**Table of maximum gap near the Fermi level and maximum atomic spin moment: point defects in crystals that contain oxygen**

This table holds calculated maximum gap near the Fermi level and maximum atomic spin moment for 21 point defects in crystals that contain oxygen. The method was HSEsol, and the program was the unnamed code. Relaxation of the structures was done earlier, with PBEsol.

```json
[
  {"crystal": "Ni3TeO6", "crystal structure": "R3", "defect": "Cl-doped, cell of 40 atoms", "max. gap near the Fermi level (eV)": 1.1, "max. spin moment of an atom (μB)": 1.7},
  {"crystal": "Ba2TiSnO6", "crystal structure": "Amm2", "defect": "Ba vacancy, cell of 29 atoms", "max. gap near the Fermi level (eV)": 3.3, "max. spin moment of an atom (μB)": 0.2},
  {"crystal": "Sr2HfTiO6", "crystal structure": "I4/m", "defect": "Sr vacancy, cell of 39 atoms", "max. gap near the Fermi level (eV)": 3.9, "max. spin moment of an atom (μB)": 0.1},
  {"crystal": "MnCr2O4", "crystal structure": "spinel", "defect": "O vacancy (site 1 of 2), cell of 27 atoms", "max. gap near the Fermi level (eV)": 2.5, "max. spin moment of an atom (μB)": 4.0},
  {"crystal": "ThHfSi2O8", "crystal structure": "I-4m2", "defect": "F-doped, cell of 36 atoms", "max. gap near the Fermi level (eV)": 5.0, "max. spin moment of an atom (μB)": 0.2},
  {"crystal": "ZrHf2TiO8", "crystal structure": "P-42m", "defect": "La-doped, cell of 48 atoms", "max. gap near the Fermi level (eV)": 4.8, "max. spin moment of an atom (μB)": 0.1},
  {"crystal": "Sr2ZrHfO6", "crystal structure": "I4/m", "defect": "N-doped, cell of 40 atoms", "max. gap near the Fermi level (eV)": 3.9, "max. spin moment of an atom (μB)": 0.6},
  {"crystal": "ZnGa2O4", "crystal structure": "spinel", "defect": "Ga vacancy, cell of 27 atoms", "max. gap near the Fermi level (eV)": 2.2, "max. spin moment of an atom (μB)": 0.4},
  {"crystal": "NiS2O8", "crystal structure": "R3", "defect": "Cl-doped, cell of 33 atoms", "max. gap near the Fermi level (eV)": 0.8, "max. spin moment of an atom (μB)": 1.1},
  {"crystal": "Ba4Ta2O9", "crystal structure": "P6_3/m", "defect": "Mo-doped, cell of 30 atoms", "max. gap near the Fermi level (eV)": 2.8, "max. spin moment of an atom (μB)": 0.4},
  {"crystal": "Li2TaNbO6", "crystal structure": "R3", "defect": "Nb vacancy, cell of 39 atoms", "max. gap near the Fermi level (eV)": 1.6, "max. spin moment of an atom (μB)": 0.9},
  {"crystal": "TiO2", "crystal structure": "I4_1/amd", "defect": "Ti vacancy, cell of 29 atoms", "max. gap near the Fermi level (eV)": 2.3, "max. spin moment of an atom (μB)": 0.6},
  {"crystal": "LuAlGa2O6", "crystal structure": "R3", "defect": "Zn-doped, cell of 40 atoms", "max. gap near the Fermi level (eV)": 4.4, "max. spin moment of an atom (μB)": 0.1},
  {"crystal": "NaLiTaNbO6", "crystal structure": "R3", "defect": "Li vacancy, cell of 39 atoms", "max. gap near the Fermi level (eV)": 5.5, "max. spin moment of an atom (μB)": 0.1},
  {"crystal": "SrSc2ZrO6", "crystal structure": "Pmc2_1", "defect": "Sc interstitial, cell of 41 atoms", "max. gap near the Fermi level (eV)": 4.2, "max. spin moment of an atom (μB)": 0.3},
  {"crystal": "TaAlO4", "crystal structure": "C2/m", "defect": "Cl-doped, cell of 36 atoms", "max. gap near the Fermi level (eV)": 4.3, "max. spin moment of an atom (μB)": 0.2},
  {"crystal": "ZrTiO4", "crystal structure": "Pmc2_1", "defect": "Cl-doped, cell of 24 atoms", "max. gap near the Fermi level (eV)": 3.1, "max. spin moment of an atom (μB)": 0.3},
  {"crystal": "YAlIn2O6", "crystal structure": "R3", "defect": "25% Ce", "max. gap near the Fermi level (eV)": 3.0, "max. spin moment of an atom (μB)": 0.9},
  {"crystal": "ZnSe2O5", "crystal structure": "Pbcn", "defect": "N-doped, cell of 32 atoms", "max. gap near the Fermi level (eV)": 2.8, "max. spin moment of an atom (μB)": 0.5},
  {"crystal": "MgTa2O6", "crystal structure": "Pmn2_1", "defect": "Ta vacancy, cell of 35 atoms", "max. gap near the Fermi level (eV)": 2.2, "max. spin moment of an atom (μB)": 0.9},
  {"crystal": "BaTiO3", "crystal structure": "P4mm", "defect": "O vacancy (next to 1 Ti), cell of 29 atoms", "max. gap near the Fermi level (eV)": 3.0, "max. spin moment of an atom (μB)": 0.2}
]
```

Maximum atomic spin moment and maximum gap near the Fermi level tend to move in opposite directions in this table. An exception is YAlIn2O6 with 25% Ce. Its maximum atomic spin moment, 0.9 μB, is larger than that of the Ga vacancy in ZnGa2O4, 0.4 μB, but its maximum gap near the Fermi level, 3.0 eV, is larger than the 2.2 eV of the Ga vacancy in ZnGa2O4. Maximum gap near the Fermi level values of 2.5 eV for the O vacancy in MnCr2O4 and 1.6 eV for the Nb vacancy in Li2TaNbO6 give another exception: the maximum gap near the Fermi level of the O vacancy in MnCr2O4 is larger, although its maximum atomic spin moment is larger (4.0 μB against 0.9 μB). Maximum gap near the Fermi level ranges from 0.8 eV for Cl-doped NiS2O8 to 5.5 eV for the Li vacancy in NaLiTaNbO6. Averaged over the 4 crystals that contain hafnium, the maximum gap near the Fermi level is 4.4 eV, against 2.9 eV for the rest.